Mean nearest-neighbour distance and work function of films that contain scandium

The data set covers 12 films that contain scandium. For each of them the table gives the mean nearest-neighbour distance and work function, calculated with PBE in GPAW.

```json
[
  {"crystal": "ScAgHg(100)", "crystal structure": "–", "film": "7 Å, Hg at the surface", "mean nearest-neighbour distance (Å)": 2.9105, "work function (eV)": 3.950},
  {"crystal": "YScAs2(001)", "crystal structure": "–", "film": "12 Å, Sc at the surface", "mean nearest-neighbour distance (Å)": 2.7761, "work function (eV)": 4.439},
  {"crystal": "ScBN2(100)", "crystal structure": "C2/m", "film": "10.1 Å", "mean nearest-neighbour distance (Å)": 1.6473, "work function (eV)": 4.719},
  {"crystal": "ScN(001)", "crystal structure": "rock salt", "film": "15.8 Å", "mean nearest-neighbour distance (Å)": 2.2176, "work function (eV)": 3.566},
  {"crystal": "ScGa(110)", "crystal structure": "CsCl type", "film": "4.7 Å", "mean nearest-neighbour distance (Å)": 2.9201, "work function (eV)": 3.604},
  {"crystal": "ScAl2P3(11-20)", "crystal structure": "P-6m2", "film": "7.3 Å", "mean nearest-neighbour distance (Å)": 2.4313, "work function (eV)": 4.785},
  {"crystal": "YSc5N6(100)", "crystal structure": "C2/m", "film": "14.6 Å", "mean nearest-neighbour distance (Å)": 2.1743, "work function (eV)": 3.263},
  {"crystal": "YScAlN3(100)", "crystal structure": "C2/m", "film": "4.8 Å", "mean nearest-neighbour distance (Å)": 2.0336, "work function (eV)": 3.261},
  {"crystal": "Ba2Sc2Si2GePb(010)", "crystal structure": "–", "film": "8 Å, Pb at the surface", "mean nearest-neighbour distance (Å)": 2.7910, "work function (eV)": 3.060},
  {"crystal": "ScCu3(100)", "crystal structure": "I4/mmm", "film": "7.9 Å", "mean nearest-neighbour distance (Å)": 2.6271, "work function (eV)": 3.842},
  {"crystal": "Sc2Nb3C5(001)", "crystal structure": "–", "film": "11 Å, Sc at the surface", "mean nearest-neighbour distance (Å)": 2.1757, "work function (eV)": 3.274},
  {"crystal": "ScBe3B2(111)", "crystal structure": "–", "film": "11 Å, Sc at the surface", "mean nearest-neighbour distance (Å)": 2.0212, "work function (eV)": 3.799}
]
```

In this table I see no clear relation between the mean nearest-neighbour distance and the work function. For YScAs2(001) I get a mean nearest-neighbour distance of 2.7761 Å and for Ba2Sc2Si2GePb(010) one of 2.7910 Å, nearly the same. The work function, however, is 4.439 eV for YScAs2(001) and 3.060 eV for Ba2Sc2Si2GePb(010). The mean nearest-neighbour distance ranges from 1.6473 Å for ScBN2(100) up to 2.9201 Å for ScGa(110).